Using UPET with PET-MAD-S 1.6, we calculated the maximum zone-centre phonon frequency without LO shift, elastic constant C11 and Poisson's ratio of 17 crystals that contain nitrogen, and the results are collected in the table.

\begin{tabular}{lrrrr}
\hline
crystal & structure & max. phonon at Γ, no LO shift (cm⁻¹) & C11 (GPa) & Poisson's ratio \\
\hline
W2MoN3 & P-6m2 & 482.92 & 504 & 0.332 \\
Ta6CN2 & P312 & 647.19 & 382 & 0.286 \\
Ta2NbN3 & P-62c & 686.74 & 475 & 0.241 \\
Hf2WCN2 & P3m1 & 712.12 & 531 & 0.230 \\
ZnGeN2 & R3m & 799.65 & 304 & 0.266 \\
Zr2Nb2CN3 & R-3m & 566.86 & 413 & 0.271 \\
TaRuN2 & P3m1 & 661.95 & 330 & 0.438 \\
Ga3In2N5 & R3m & 714.20 & 285 & 0.295 \\
ScAl2GaN4 & P-42m & 726.78 & 249 & 0.289 \\
Ti3CN2 & P-3m1 & 609.07 & 466 & 0.230 \\
NbMo3C2N2 & P3m1 & 624.25 & 451 & 0.241 \\
Y3MgN & Pm-3m & 337.34 & 135 & 0.213 \\
HfTiN2 & R3m & 530.72 & 296 & 0.320 \\
KYCdN2 & P-4m2 & 411.70 & 102 & 0.294 \\
VN & wurtzite & 584.49 & 242 & 0.418 \\
Nb2V2CN3 & P3m1 & 675.09 & 521 & 0.210 \\
VN & rock salt & 351.73 & 547 & 0.330 \\
\hline
\end{tabular}

Values of maximum zone-centre phonon frequency without LO shift range from 337.34 cm⁻¹ for Y3MgN up to 799.65 cm⁻¹ for ZnGeN2. Between Poisson's ratio and maximum zone-centre phonon frequency without LO shift, the table shows no evident link.